Calculated lattice parameter a, maximum zone-centre phonon frequency without LO shift and Fermi velocity for crystals with the half-Heusler structure

The table lists lattice parameter a, maximum zone-centre phonon frequency without LO shift and Fermi velocity for 8 crystals with the half-Heusler structure, calculated with PBEsol in GPAW 26.7.0. The mean atomic mass column follows directly from each formula and was not calculated.

```
crystal  a (Å)  max. phonon at Γ, no LO shift (cm⁻¹)  mean Fermi velocity (×10⁵ m/s)  mean atomic mass (u)
CoWSi     5.51                                338.09                             2.3                 90.29
RuMoSi    5.75                                316.81                             3.6                 75.03
MnAuSb    6.35                                150.30                             4.7                124.56
GaAgC     5.46                                163.15                             6.3                 63.20
MgHgSb    6.80                                143.04                             7.1                115.55
ZnHgAs    6.40                                100.10                             7.3                113.63
LiCuBi    6.26                                313.77                             7.5                 93.16
ZnNiSb    5.85                                214.37                             8.6                 81.94
```

The maximum zone-centre phonon frequency without LO shift ranges from 100.10 cm⁻¹ for ZnHgAs to 338.09 cm⁻¹ for CoWSi. Crystals with a higher maximum zone-centre phonon frequency without LO shift mostly have a smaller lattice parameter a. One exception is RuMoSi compared with GaAgC: its maximum zone-centre phonon frequency without LO shift is higher (316.81 cm⁻¹ against 163.15 cm⁻¹), but its lattice parameter a is larger (5.75 Å against 5.46 Å).